Here are density of states near the Fermi level, work function and net spin moment per atom for 6 films with (010) faces. Every value was calculated with r2SCAN, using VASP. All calculations start from structures already relaxed with PBE.

```
crystal	crystal structure	film	DOS within 0.2 eV of the Fermi level (states/eV per atom)	work function (eV)	net moment per atom (μB)
Na2CuO2(010)	Immm	9.1 Å	0.110	3.250	0.2
NbMnP(010)	Pnma	5.4 Å	0.718	4.324	1.0
Fe3CoNi2(010)	C2/m	7.2 Å	0.855	4.644	2.0
CoNi3Pd2(010)	Amm2	7.5 Å	1.072	4.757	0.8
CrAs(010)	–	7 Å, As at the surface	0.375	5.048	1.5
TiVO4(010)	Cmmm	9.9 Å	0.256	5.753	0.2
```

Of all entries, TiVO4(010) shows the largest work function, 5.753 eV, and Na2CuO2(010) the smallest, 3.250 eV. Density of states near the Fermi level and work function show no clear relation here.